Density of states near the Fermi level and Poisson's ratio of crystals that contain gallium

Calculated with LDA in CP2K: density of states near the Fermi level and Poisson's ratio of 10 crystals that contain gallium.

| crystal | DOS within 0.2 eV of the Fermi level (states/eV per atom) | Poisson's ratio |
|---|---|---|
| GaTe (P6_3/mmc) | 0.017 | 0.2438 |
| Ga3SbP2 (P3m1) | 0.034 | 0.2597 |
| GaIn2Sb3 (P3m1) | 0.038 | 0.2815 |
| GaBi (zinc blende) | 0.080 | 0.2738 |
| GaInBi2 (P-4m2) | 0.091 | 0.3059 |
| GaTe (rock salt) | 0.371 | 0.3071 |
| GaInSe2 (P4/mmm) | 0.383 | 0.3298 |
| GaAs (NiAs type) | 0.410 | 0.3808 |
| YGa3 (Cu3Au type) | 0.428 | 0.2631 |
| Cr3GaP (Pm-3m) | 0.844 | 0.3138 |

Mostly, the density of states near the Fermi level is higher in crystals whose Poisson's ratio is higher. Against the trend, GaInBi2 has a higher Poisson's ratio than YGa3, 0.3059 against 0.2631, and a density of states near the Fermi level that is lower, 0.091 states/eV per atom against 0.428 states/eV per atom. The Poisson's ratio of Ga3SbP2 (0.2597) hardly differs from that of YGa3 (0.2631). Their density of states near the Fermi level, at 0.034 states/eV per atom and 0.428 states/eV per atom, differs a good deal.